### Table: linear thermal expansion coefficient at 300 K, entropy at 298 K and Drude plasma energy of crystals of the CsCl type that contain magnesium

We ran PBEsol calculations in VASP for 8 crystals of the CsCl type that contain magnesium. The table gives the resulting linear thermal expansion coefficient at 300 K, entropy at 298 K and Drude plasma energy for each of them.

<table>
<tr><th>crystal</th><th>linear thermal expansion at 300 K (×10⁻⁶/K)</th><th>entropy at 298 K (J/(K·mol of atoms))</th><th>Drude plasma energy (eV)</th></tr>
<tr><td>MgRh</td><td>11.9</td><td>30</td><td>6.99</td></tr>
<tr><td>MgSc</td><td>14.2</td><td>32</td><td>4.29</td></tr>
<tr><td>MgPd</td><td>14.9</td><td>32</td><td>7.57</td></tr>
<tr><td>YMg</td><td>14.1</td><td>37</td><td>3.77</td></tr>
<tr><td>MgAg</td><td>20.6</td><td>38</td><td>8.52</td></tr>
<tr><td>LuMg</td><td>14.4</td><td>40</td><td>4.67</td></tr>
<tr><td>MgAu</td><td>19.1</td><td>41</td><td>8.83</td></tr>
<tr><td>MgTl</td><td>28.6</td><td>49</td><td>9.00</td></tr>
</table>

In most cases, the crystal with the larger linear thermal expansion coefficient at 300 K also has the higher Drude plasma energy. An exception: MgSc has a linear thermal expansion coefficient at 300 K of 14.2 ×10⁻⁶/K and MgRh one of 11.9 ×10⁻⁶/K, so the linear thermal expansion coefficient at 300 K of MgSc is larger. Even so, the Drude plasma energy of MgSc (4.29 eV) is lower than that of MgRh (6.99 eV). The largest linear thermal expansion coefficient at 300 K in the table belongs to MgTl, with 28.6 ×10⁻⁶/K, and the smallest to MgRh, with 11.9 ×10⁻⁶/K.